**Calculated band gaps for crystals that contain silver**

For 10 crystals that contain silver we calculated the band gaps with HSE03, using the unnamed code, and the results are collected in the table below. All structures were relaxed with PBE before these calculations. The column of mean atomic masses is derived from the formulas, not from the calculations.

| crystal | structure | band gap (eV) | mean atomic mass (u) |
|---|---|---|---|
| YAgO2 | P6_3/mmc | 3.561 | 57.2 |
| LaTi2AgO6 | P4/mmm | 3.045 | 43.9 |
| CoAgO2 | P6_3/mmc | 2.491 | 49.7 |
| CuAg3I4 | P-43m | 2.222 | 111.8 |
| BaZrAg2Te4 | Cmm2 | 1.772 | 119.3 |
| GaInAg2O4 | P-6m2 | 1.378 | 58.0 |
| LaAgO2 | I4_1/amd | 1.316 | 69.7 |
| CdAg2GeSe4 | I-42m | 0.546 | 89.6 |
| InAgO | P-42m | 0.000 | 79.6 |
| NiAgO2 | P6_3/mmc | 0.000 | 49.6 |

Sorting the crystals by band gap gives no clear ordering of the mean atomic mass.